# Fermi velocity, mean nearest-neighbour distance and density of states near the Fermi level across crystals of space group I4/mmm that contain thallium

I ran PBE calculations in GPAW 26.7.0 for 6 crystals of space group I4/mmm that contain thallium, and the table collects their Fermi velocity, mean nearest-neighbour distance and density of states near the Fermi level.

| crystal | mean Fermi velocity (×10⁵ m/s) | mean nearest-neighbour distance (Å) | DOS within 0.2 eV of the Fermi level (states/eV per atom) |
|---|---|---|---|
| LiZn2Tl | 11.0 | 2.9454 | 0.32 |
| LiTlPd2 | 9.6 | 2.8220 | 0.26 |
| AlTl2 | 9.3 | 3.1944 | 0.38 |
| TlPd3 | 6.4 | 2.8445 | 0.42 |
| LiTlRu2 | 3.8 | 2.6939 | 1.12 |
| Cr2Tl | 2.9 | 2.5705 | 0.97 |

Of all entries, AlTl2 has the largest mean nearest-neighbour distance, at 3.1944 Å, and Cr2Tl has the smallest, at 2.5705 Å. On the whole, Fermi velocity rises with mean nearest-neighbour distance in this table, with some exceptions. One case against the trend: for AlTl2 the mean nearest-neighbour distance is 3.1944 Å and the Fermi velocity is 9.3 ×10⁵ m/s, for LiZn2Tl the mean nearest-neighbour distance is 2.9454 Å and the Fermi velocity is 11.0 ×10⁵ m/s. The larger mean nearest-neighbour distance here comes with the lower Fermi velocity.